Here we look at 8 silicon interstitials. For each one, the defect formation energy, maximum shift of a host atom and maximum gap near the Fermi level were calculated with r2SCAN, using the unnamed code.

```
crystal,crystal structure,defect,defect formation energy (eV),max. shift of a host atom (Å),max. gap near the Fermi level (eV)
Si4Ge5Sn,I-4m2,"Si interstitial, cell of 31 atoms",4.3,0.2,0.24
Si3Ge4Sn,P-4m2,"Si interstitial, cell of 33 atoms",4.1,0.2,0.30
SiC,P6_3mc,"Si interstitial, cell of 33 atoms",11.2,0.2,0.45
Si,diamond,"Si interstitial, cell of 55 atoms",4.1,0.1,0.72
ScInSi2O7,C2,"Si interstitial, cell of 34 atoms",3.8,0.7,2.37
YScSi2O7,C2/m,"Si interstitial, cell of 45 atoms",4.9,0.9,2.52
Si2N2O,Cmc2_1,"Si interstitial, cell of 41 atoms",5.9,0.6,2.70
SiGeO4,C222_1,"Si interstitial, cell of 25 atoms",3.1,0.8,2.90
```

The maximum gap near the Fermi level ranges from 0.24 eV for the Si interstitial in Si4Ge5Sn up to 2.90 eV for the Si interstitial in SiGeO4. There is a tendency here: the larger the maximum shift of a host atom, the larger the maximum gap near the Fermi level. It does not hold for every pair.

Compared with the Si interstitial in Si, the Si interstitial in Si4Ge5Sn has the larger maximum shift of a host atom (0.2 Å against 0.1 Å), yet its maximum gap near the Fermi level of 0.24 eV is smaller than the 0.72 eV of the Si interstitial in Si. The 4 crystals that contain oxygen have a mean maximum gap near the Fermi level of 2.62 eV, while the rest have a mean of 0.43 eV. Each defect is neutral, and its energy is given for atoms exchanged with the pure elements.